Using VASP 6.6.1 with LDA, we computed the volume per atom, density and effective hole mass of 13 crystals that contain scandium. The table gives the values.

```
crystal,structure,volume per atom (Å³),density (g/cm³),hole mass (mₑ)
ScSb3Te5Se,Pm,29.4,6.37,0.11
Sc3AlIn2N6,C2/m,11.0,6.00,0.32
ScPdSb,half-Heusler,20.3,7.45,0.32
ScAlN2,Cm,11.2,3.70,0.47
Sc2CdS4,Ama2,21.2,3.70,0.59
ScGaBN3,P3m1,10.2,4.55,0.71
ScAlO3,R-3c,9.2,4.35,0.92
Sc2AlGaO6,P-6m2,10.4,4.51,1.10
Lu2ScAlO6,P-6m2,11.7,7.38,1.30
LuY2ScTa4O16,C2,11.4,8.36,1.93
La2ScAlO6,P-6m2,13.8,5.37,2.12
Sc3InO6,Cm,11.9,4.81,2.67
ScGaInN3,P2_1,13.2,5.68,3.54
```

The effective hole mass ranged from 0.11 mₑ for ScSb3Te5Se to 3.54 mₑ for ScGaInN3. The volume per atom did not follow the effective hole mass in any clear way here.